# Crystals of 5 elements: formation energy and band gap

This table lists the formation energy and band gap of 16 crystals of 5 elements. The values were calculated with LDA in the unnamed plane-wave code. The mean atomic mass column was not calculated. It comes from the formula of each crystal.

| crystal | structure | formation energy (eV/atom) | mean atomic mass (u) | band gap (eV) |
|---|---|---|---|---|
| SrCaZrTiO6 | P-42c | −3.5559 | 36.3 | 2.832 |
| ScAlGaInO6 | Cm | −2.7293 | 35.2 | 2.565 |
| LaNbSiGeO8 | I-4m2 | −2.8545 | 38.4 | 2.563 |
| SrCaZrTiO6 | P-42_1m | −3.5674 | 36.3 | 2.128 |
| Cs2Pb2IBr2Cl3 | Pmm2 | −1.5343 | 107.3 | 1.400 |
| Cs2TiIBrCl4 | I4mm | −1.9474 | 73.6 | 1.074 |
| YNbSiGeS8 | I-4m2 | −0.9441 | 44.9 | 0.528 |
| TaMo2SnSe4S4 | P3m1 | −0.6811 | 78.0 | 0.000 |
| Ge2Pb2Te3Se2S | Cm | −0.1556 | 113.2 | 0.000 |
| AlGa2InBi3As | Cm | 0.0002 | 122.9 | 0.000 |
| TaNbW2Se4S4 | P-6m2 | −0.9281 | 90.5 | 0.000 |
| Li4Fe4TeSe3S4 | P3m1 | −0.5477 | 46.5 | 0.000 |
| TaNbVWO8 | Pm | −2.6974 | 53.1 | 0.000 |
| Nb2PtIrW2Mo2 | P1 | −0.1899 | 141.6 | 0.000 |
| NbW2MoSe4S4 | P-6m2 | −0.8820 | 83.4 | 0.000 |
| SrCaNb4Sn2O12 | I4/mmm | −2.6846 | 46.4 | 0.000 |

The formation energy ranges from −3.5674 eV/atom for SrCaZrTiO6 (P-42_1m) to 0.0002 eV/atom for AlGa2InBi3As. The columns for formation energy and mean atomic mass show a trend. The mean atomic mass mostly increases as the formation energy increases. One exception can be seen when Li4Fe4TeSe3S4 is compared with Cs2Pb2IBr2Cl3. Li4Fe4TeSe3S4 has the higher formation energy, −0.5477 eV/atom against −1.5343 eV/atom. But its mean atomic mass is lower, 46.5 u against 107.3 u. Of the crystals in the table, 6 contain oxygen. Their mean formation energy is −3.0149 eV/atom. The mean formation energy of all others is −0.7810 eV/atom.